For this comparison I took 7 crystals of space group P4/mmm that contain copper and calculated their c-axis Drude plasma energy, formation energy, mean nearest-neighbour distance and basal-plane product of resistivity and mean free path with PBE, using GPAW.

| crystal | c-axis Drude plasma energy (eV) | formation energy (eV/atom) | mean nearest-neighbour distance (Å) | basal-plane product of resistivity and mean free path (×10⁻¹⁶ Ω m²) |
|---|---|---|---|---|
| AlCu | 9.3 | -0.15 | 2.63 | 9.027 |
| AlCuMo2 | 4.6 | 0.00 | 2.63 | 8.388 |
| Ti2AlCu | 3.1 | -0.24 | 2.76 | 7.272 |
| CoCu | 6.4 | 0.18 | 2.47 | 7.237 |
| CuPt | 6.0 | -0.12 | 2.67 | 6.259 |
| NiCu | 5.1 | 0.06 | 2.51 | 5.999 |
| CuIr | 5.9 | 0.28 | 2.67 | 4.094 |

The formation energies range from -0.24 eV/atom for Ti2AlCu up to 0.28 eV/atom for CuIr. Crystals with a larger basal-plane product of resistivity and mean free path mostly turn out to have a lower formation energy. The rule does not hold for AlCu compared with Ti2AlCu. Its basal-plane product of resistivity and mean free path is larger (9.027 ×10⁻¹⁶ Ω m² versus 7.272 ×10⁻¹⁶ Ω m²), but its formation energy is higher (-0.15 eV/atom versus -0.24 eV/atom). For Ti2AlCu and CoCu, the basal-plane products of resistivity and mean free path of 7.272 ×10⁻¹⁶ Ω m² and 7.237 ×10⁻¹⁶ Ω m² are practically the same, while the formation energies of -0.24 eV/atom and 0.18 eV/atom differ clearly. On average, the formation energy is -0.13 eV/atom for the 3 crystals that contain aluminium and 0.10 eV/atom for the rest.